## Computed defect formation energy and maximum shift of a host atom across point defects in crystals that contain palladium

Below are the calculated defect formation energy and maximum shift of a host atom of 9 point defects in crystals that contain palladium. All values were obtained with PBE in GPAW 26.7.0.

```
crystal,crystal structure,defect,defect formation energy (eV),max. shift of a host atom (Å)
Li2InPd,F-43m,"Li vacancy (next to 4 In and 4 Li), cell of 31 atoms",0.7,0.16
LaGa6Pd,P4/mmm,"Pd vacancy, cell of 31 atoms",2.1,0.14
Cs2PdCl4,P4/mmm,"Pd vacancy, cell of 27 atoms",3.4,0.44
Pd,fcc,"Pd vacancy, cell of 26 atoms",1.3,0.04
PdSeO3,–,"Se vacancy, sheet, cell of 19 atoms",3.2,0.76
PdSe2,Pa-3,"Se-on-Pd antisite, cell of 24 atoms",2.4,0.15
V2FePd,P4/mmm,"V-on-Fe antisite, cell of 32 atoms",0.6,0.14
LaPd3Se4,Pm-3n,"Pd vacancy, cell of 31 atoms",0.5,0.10
InPd,P4/mmm,"Pd vacancy, +1% biaxial strain in the (001) plane, cell of 31 atoms",-0.1,0.05
```

At 3.4 eV, the defect formation energy of the Pd vacancy in Cs2PdCl4 is the highest in the set. That of the Pd vacancy in InPd, -0.1 eV, is the lowest. As a rule, though with exceptions, the crystals with a higher defect formation energy also have a larger maximum shift of a host atom. The tendency does not hold for the Pd vacancy in LaGa6Pd and the Li vacancy in Li2InPd. The defect formation energy of the Pd vacancy in LaGa6Pd is higher, 2.1 eV against 0.7 eV, but its maximum shift of a host atom, 0.14 Å, is smaller than that of the Li vacancy in Li2InPd, 0.16 Å.